Effective electron mass, formation energy and density for a set of crystals of space group C2 that contain oxygen

The table lists the effective electron mass, formation energy and density of 19 crystals of space group C2 that contain oxygen, calculated with PBE in VASP. As PBE usually overestimates volumes a little, the densities here are likely slightly lower than measured.

```
crystal,electron mass (mₑ),formation energy (eV/atom),density (g/cm³)
TiWBi2O8,0.860,-2.02,8.093
RbLiBi2O4,0.652,-1.36,5.702
Zr6SiGeO16,1.598,-3.13,5.632
RbAgBi2O4,0.748,-1.03,5.523
LuScGe2O7,0.459,-2.60,5.441
MgSc3HfIn3O12,0.493,-2.55,4.903
MgZn2O3,0.227,-1.84,4.566
In2AsPO8,0.462,-1.58,4.349
ScGaSi2O7,0.617,-2.73,3.808
Cu4SiCO6,0.925,-1.06,3.659
AlInN2O8,0.645,-0.74,3.516
HfSi2SnO8,0.934,-2.56,3.204
Si2TeO3,0.499,-1.99,3.203
ZrSiGe2O8,0.682,-2.29,3.022
LiScN2O7,1.280,-0.95,2.823
Si3SnO8,0.803,-2.43,2.796
Al3AsP2O12,0.853,-2.44,2.692
Na4SiCO6,0.559,-1.90,2.392
Si3C2O10,0.658,-2.01,1.919
```

Among these crystals, the density is highest for TiWBi2O8 and lowest for Si3C2O10, at 8.093 g/cm³ and 1.919 g/cm³ respectively. The effective electron mass does not follow the density in any clear way for these crystals. A mean density of 6.439 g/cm³ is found for the 3 crystals that contain bismuth, against 3.620 g/cm³ for all other entries.